# Table: Fermi velocity and lattice parameter a for crystals of space group R-3m

The table lists Fermi velocity and lattice parameter a for 15 crystals of space group R-3m, calculated with r2SCAN+SOC in the unnamed plane-wave code. Unlike the other values, the mean atomic mass follows directly from the formula.

```
crystal  mean Fermi velocity (×10⁵ m/s)  mean atomic mass (u)  a (Å)
Mg2InN                             5.64                  44.4  3.219
NiPdO2                             3.07                  49.3  2.859
ZrNbC2                             6.57                  52.0  3.240
HfTiN2                             6.42                  63.6  3.117
TaVC2                              4.97                  64.0  3.066
Zn2InN                             5.90                  64.9  3.186
YHfC2                              5.93                  72.9  3.404
YHfN2                              9.08                  73.9  3.296
ZrHfN2                             8.49                  74.4  3.213
TaNbC2                             7.63                  74.5  3.160
HfTaC2                             7.78                  95.9  3.206
InCuTe2                            5.80                 108.4  4.128
CuSbTe2                            7.70                 110.1  4.171
InAuTe2                            7.13                 141.7  4.231
InHg                              12.67                 157.7  3.690
```

At the top in Fermi velocity stands InHg with 12.67 ×10⁵ m/s, at the bottom NiPdO2 with 3.07 ×10⁵ m/s. Across the table, mean atomic masses and Fermi velocities mostly rise together. Exceptions exist, among them InAuTe2 and YHfN2. The mean atomic mass of InAuTe2 is higher (141.7 u versus 73.9 u), while its Fermi velocity is lower (7.13 ×10⁵ m/s versus 9.08 ×10⁵ m/s).